### Computed elastic constant C13 and formation energy of crystals of space group P3m1

15 crystals of space group P3m1, each with its elastic constant C13 and formation energy. The numbers come from my PBEsol calculations in VASP 6.6.1.

| crystal | C13 (GPa) | formation energy (eV/atom) |
|---|---|---|
| AlCuAg2 | 84.35 | -0.04 |
| HgCdSe2 | 37.10 | -0.37 |
| AlIn3SbAs3 | 30.26 | -0.16 |
| MgZn2Se3 | 36.67 | -0.84 |
| GaIn2P3 | 39.32 | -0.24 |
| Zn2BeSeS2 | 45.32 | -0.77 |
| Al2GaBi3 | 24.40 | 0.09 |
| CaGaGeH | 22.41 | -0.49 |
| NaLi5As2 | 11.74 | -0.64 |
| Ga2CO | 79.86 | -0.50 |
| CaZn2O3 | 76.39 | -1.88 |
| YAlP2 | 52.55 | -0.67 |
| Ti2Co2NiSi4 | 117.14 | -0.46 |
| Zn2PI | 7.88 | -0.32 |
| AlB2As3 | 48.14 | 0.04 |

In this table the elastic constant C13 does not follow the formation energy in any clear way. The formation energy ranges from -1.88 eV/atom for CaZn2O3 to 0.09 eV/atom for Al2GaBi3.